### Computed densities of states near the Fermi level for crystals that contain tantalum

For 9 crystals that contain tantalum, the table gives the densities of states near the Fermi level. These are calculated values, obtained with r2SCAN in VASP 6.6.1. We took the structures as relaxed with PBE and did not relax them again. Only the mean atomic mass is not a calculated result. It is obtained from the chemical formula.

```
crystal             DOS within 0.2 eV of the Fermi level (states/eV per atom)  mean atomic mass (u)
Mg2ScTaS6 (Fm-3m)                                                       0.212                    47
TaNb3N4 (Cmmm)                                                          0.451                    64
Ta2Nb3CN4 (P3m1)                                                        0.279                    71
Ta2Nb3P5 (Amm2)                                                         0.168                    80
Cs2TaBiS6 (Fm-3m)                                                       0.768                    85
TaV2 (cubic Laves)                                                      1.314                    94
TaC (P-62m)                                                             0.540                    96
TaMo7 (P2/m)                                                            0.519                   107
TaWGe2 (R-3m)                                                           0.797                   128
```

If you sort the crystals by density of states near the Fermi level, the mean atomic mass mostly increases along with it, though a few crystals break the pattern. Compare TaNb3N4 and Ta2Nb3P5. The density of states near the Fermi level is higher for TaNb3N4 (0.451 states/eV per atom against 0.168 states/eV per atom), but the mean atomic mass of TaNb3N4 is lower (64 u against 80 u), contrary to the trend. Crystals that contain niobium, 3 in this table, average 0.299 states/eV per atom in density of states near the Fermi level, while the others average 0.692 states/eV per atom.